Table of crystals that contain titanium with volume per atom and formation energy

Here we collect volume per atom and formation energy of 10 crystals that contain titanium, each value calculated with PBEsol using VASP.

| crystal | structure | volume per atom (Å³) | formation energy (eV/atom) |
|---|---|---|---|
| TiZn2SiO6 | R3 | 9.3 | -2.337 |
| Ba2CaTi4PbO12 | I4/mmm | 12.2 | -3.009 |
| Ti2Co3PtSi2 | Pm | 12.6 | -0.530 |
| TiTaN | P3m1 | 12.6 | -1.272 |
| TiNiCuW | P4mm | 13.3 | 0.008 |
| Ti2Al5CoCuIr | Pm | 13.8 | -0.488 |
| TiInBi2O6 | Amm2 | 14.3 | -1.735 |
| ZrTiMoSi6 | P2 | 14.4 | -0.616 |
| Ti2Al8NiCu | P4/mmm | 18.0 | -0.045 |
| BaTiGaIr | F-43m | 18.8 | 0.087 |

The table shows the volume per atom mostly following the formation energy: higher formation energy, larger volume per atom. Not every pair follows the pattern. For Ti2Co3PtSi2 and TiInBi2O6, the formation energies are -0.530 eV/atom and -1.735 eV/atom, so Ti2Co3PtSi2 has the higher formation energy, yet the volumes per atom are 12.6 Å³ and 14.3 Å³, and the volume per atom of Ti2Co3PtSi2 is the smaller one. Among these crystals, BaTiGaIr shows the highest formation energy (0.087 eV/atom), while Ba2CaTi4PbO12 shows the lowest (-3.009 eV/atom). We split the table: 3 crystals contain oxygen and average -2.360 eV/atom for the formation energy, the remaining ones -0.408 eV/atom.